For 10 point defects in crystals that contain molybdenum, the following table gives the change in volume per atom and distance to the site's neighbours as calculated with PET-OMat-S+D3(BJ) in UPET.

```
crystal,crystal structure,defect,change in volume (%),mean distance to neighbours (Å)
W3MoTe4Se4,Pmm2,25% Bi,0.754,2.8747
WMoSeS3,P3m1,3.7% Bi,1.736,2.8199
MoTeS,Cm,"Sc-doped, cell of 27 atoms",0.778,2.7505
Mo2TeSe2S,P-3m1,"Sb-doped, cell of 36 atoms",0.516,2.7378
W3MoTe2Se6,Pmm2,"As-doped, cell of 24 atoms",-0.396,2.5688
WMoS4,Cm,"Se-doped, cell of 36 atoms",0.539,2.5282
Mo4TeSe5S2,P3m1,6.67% Cl,0.071,2.5067
MoSe2,P6_3/mmc,"Fe-doped, cell of 24 atoms",-1.003,2.4460
MoSnS4,P-6m2,"Cu-doped, cell of 24 atoms",-3.123,2.4200
CaMoO4,I4_1/a,"W-doped, cell of 48 atoms",0.159,1.8252
```

W3MoTe4Se4 with 25% Bi has the largest distance to the site's neighbours in the table, 2.8747 Å, and W-doped CaMoO4 has the smallest, 1.8252 Å. The table shows a general tendency for the change in volume per atom to increase along with the distance to the site's neighbours, although not in every case.

An exception is As-doped W3MoTe2Se6: its distance to the site's neighbours of 2.5688 Å is larger than that of W-doped CaMoO4 (1.8252 Å), while its change in volume per atom of -0.396 % is smaller than that of W-doped CaMoO4 (0.159 %). A close match in distance to the site's neighbours, 2.4460 Å for Fe-doped MoSe2 and 2.4200 Å for Cu-doped MoSnS4, comes here with a clear gap in change in volume per atom, -1.003 % against -3.123 %.